# Band gaps of crystals of three elements

This table gives band gaps for 7 crystals of three elements. Calculations done in the unnamed plane-wave code at the DD-r2SCANH level. Before these runs, all structures were relaxed with r2SCAN. Mean atomic mass here is a formula value, not an output of the runs.

```
crystal         mean atomic mass (u)  band gap (eV)
RbNbO3 (P4mm)                  45.27           4.22
Zn6SeS5 (P31m)                 52.63           3.79
BaTiO3 (P4mm)                  46.64           3.77
Zn2SeS (Cm)                    60.45           3.39
KNbO3 (P4mm)                   36.00           3.53
Si2SnO6 (C2)                   30.10           7.66
Zn6Se5S (P31m)                 68.27           3.04
```

Band gap runs from 3.04 eV for Zn6Se5S up to 7.66 eV for Si2SnO6. Band gap and mean atomic mass tend to move in opposite directions here. There are exceptions. Zn6SeS5 and KNbO3 go against this. Band gap: 3.79 eV for Zn6SeS5, 3.53 eV for KNbO3. Mean atomic mass: 52.63 u for Zn6SeS5, 36.00 u for KNbO3. So Zn6SeS5 has the larger band gap but the higher mean atomic mass. 3 crystals contain sulfur. Their mean band gap is 3.41 eV. The others average 4.79 eV.